**Computed mean nearest-neighbour distance, elastic constant C11 and density for crystals that contain gold**

In the following table, 9 crystals that contain gold are compared by their mean nearest-neighbour distance, elastic constant C11 and density, as calculated with EAM in LAMMPS.

```
crystal    structure  mean nearest-neighbour distance (Å)  C11 (GPa)  density (g/cm³)
CuAgAu2      Heusler                                2.740     105.85            14.81
Cu9Au2Pt       P-3m1                                2.600     163.04            12.73
Fe6AuPt       P4/mmm                                2.578     165.66            12.14
Ni3Au2          R-3m                                2.605     192.20            13.80
Ni3Au5          P4mm                                2.635     193.38            16.29
AuPd3     Cu3Au type                                2.785     213.53            14.03
NiAu2Pd       P4/mmm                                2.702     225.01            15.53
Au5Pd3          P4mm                                2.807     231.31            16.78
AuPt7          Fm-3m                                2.786     316.84            21.22
```

In most cases, a crystal with a higher elastic constant C11 than another also has the higher density of the two. Compared with CuAgAu2, Fe6AuPt has a higher elastic constant C11 (165.66 GPa versus 105.85 GPa) but a lower density (12.14 g/cm³ versus 14.81 g/cm³), contrary to the general pattern. Of the crystals listed, AuPt7 has the highest elastic constant C11, at 316.84 GPa, and CuAgAu2 has the lowest, at 105.85 GPa.